## Elastic constant C33, maximum zone-centre phonon frequency without LO shift and elastic constant C11 across a set of crystals of space group R-3

The table lists elastic constant C33, maximum zone-centre phonon frequency without LO shift and elastic constant C11 for 18 crystals of space group R-3. All values were calculated with r2SCAN in the unnamed plane-wave code.

| crystal | C33 (GPa) | max. phonon at Γ, no LO shift (cm⁻¹) | C11 (GPa) |
|---|---|---|---|
| PdSnBr6 | 55.1 | 170 | 9.5 |
| PdSnH6 | 57.5 | 1662 | 40.6 |
| Ba2SrRuO6 | 152.6 | 738 | 116.8 |
| NaNbO3 | 102.4 | 795 | 214.2 |
| LiNbO3 | 132.3 | 790 | 225.4 |
| Al6Ru | 219.6 | 403 | 235.1 |
| Li2NbBiO6 | 227.8 | 773 | 243.4 |
| Ca2ScBiO6 | 155.1 | 694 | 266.8 |
| Li2TaNbO6 | 301.0 | 901 | 282.6 |
| MgSnO3 | 247.0 | 640 | 307.6 |
| ZnSnO3 | 228.7 | 633 | 311.0 |
| MgTiO3 | 283.1 | 717 | 345.0 |
| ZnGeO3 | 282.3 | 708 | 381.4 |
| ScAlO3 | 349.0 | 709 | 384.7 |
| Al3InO6 | 328.5 | 731 | 433.3 |
| ScAl3O6 | 339.5 | 732 | 447.5 |
| Al3GaO6 | 351.9 | 742 | 461.0 |
| MgSiO3 | 376.7 | 797 | 465.1 |

The highest maximum zone-centre phonon frequency without LO shift in the table is that of PdSnH6, 1662 cm⁻¹. The lowest is that of PdSnBr6, 170 cm⁻¹. Knowing the maximum zone-centre phonon frequency without LO shift of a crystal in this table says little about its elastic constant C33. For Ba2SrRuO6 the maximum zone-centre phonon frequency without LO shift is 738 cm⁻¹, and for ScAl3O6 it is 732 cm⁻¹. These are close. The elastic constant C33 is 152.6 GPa and 339.5 GPa, which is a clear difference.